Below are 19 crystals that contain iron with their maximum zone-centre phonon frequency without LO shift and elastic constant C11. The values were calculated with PET-OMat-S, using UPET.

```
crystal	structure	max. phonon at Γ, no LO shift (cm⁻¹)	C11 (GPa)
Fe2Pd3Pt3	P-4m2	202.0	230.2
FeCo2Pd	P4mm	244.6	275.6
Fe2PdPt	P4/mmm	245.4	297.4
In2Fe3	R-3m	249.0	154.6
Mn3FeNi4	P4/mmm	256.4	213.0
Fe3Co2Pd	P4/mmm	260.0	231.9
Fe2Co3Cu3	P-4m2	269.6	203.9
DyFePd4	P-6m2	270.6	177.9
MnFe2Ni2	P4/mmm	273.4	276.3
Fe2Co7Pt	P3m1	276.6	266.4
MnFe2Co	P4mm	276.9	214.8
FeNi3	Cu3Au type	278.0	237.9
Fe3Co2	I4/mmm	284.0	251.3
MnFe2CoNi8	P4mm	284.0	238.8
TiFe2PbO6	R3	635.4	252.6
Fe3CoN	R3m	652.6	148.4
Mn2GaFeC	P4/mmm	678.8	295.0
SrFeRu2O6	Fm-3m	713.9	234.0
HfFe2O4	spinel	736.4	174.3
```

The maximum zone-centre phonon frequency without LO shift is highest for HfFe2O4 (736.4 cm⁻¹) and lowest for Fe2Pd3Pt3 (202.0 cm⁻¹). Across these crystals, the maximum zone-centre phonon frequency without LO shift says little about the elastic constant C11. For the 3 crystals that contain oxygen, the maximum zone-centre phonon frequency without LO shift averages 695.2 cm⁻¹. The remaining crystals average 312.6 cm⁻¹.